With GPAW, the density, mean nearest-neighbour distance and minimum direct gap were computed at the PBEsol level for 14 crystals of space group R3m, which are collected in the following table.

| crystal | density (g/cm³) | mean nearest-neighbour distance (Å) | minimum direct gap (eV) |
|---|---|---|---|
| NaCSN | 1.727 | 1.6392 | 4.2 |
| K2Li2AsBr | 2.106 | 2.8733 | 0.3 |
| GaAlP2 | 3.200 | 2.3707 | 1.8 |
| Mg2SbCl | 3.405 | 2.6296 | 0.7 |
| K2TeI3Cl3 | 3.456 | 2.8859 | 1.9 |
| SrMgSO | 3.820 | 2.4917 | 2.2 |
| RbBrO3 | 3.990 | 1.9617 | 3.6 |
| MgInAsSe | 4.447 | 2.5997 | 0.5 |
| MgCdSe2 | 4.521 | 2.5864 | 1.3 |
| AgNO3 | 4.669 | 1.5293 | 2.1 |
| RbIO3 | 4.830 | 2.1053 | 2.0 |
| ZrHfSn2O6 | 7.001 | 2.0606 | 2.7 |
| SnPbTeS | 7.199 | 2.9679 | 1.0 |
| Tl3AsSe3 | 7.942 | 2.7119 | 0.2 |

The largest minimum direct gap in the table is found for NaCSN (4.2 eV), the smallest for Tl3AsSe3 (0.2 eV). Crystals with a larger minimum direct gap tend to have a smaller mean nearest-neighbour distance. Against this tendency, the mean nearest-neighbour distance of K2TeI3Cl3 (2.8859 Å) is larger than that of MgInAsSe (2.5997 Å), even though the minimum direct gap of K2TeI3Cl3 (1.9 eV) is larger than that of MgInAsSe (0.5 eV).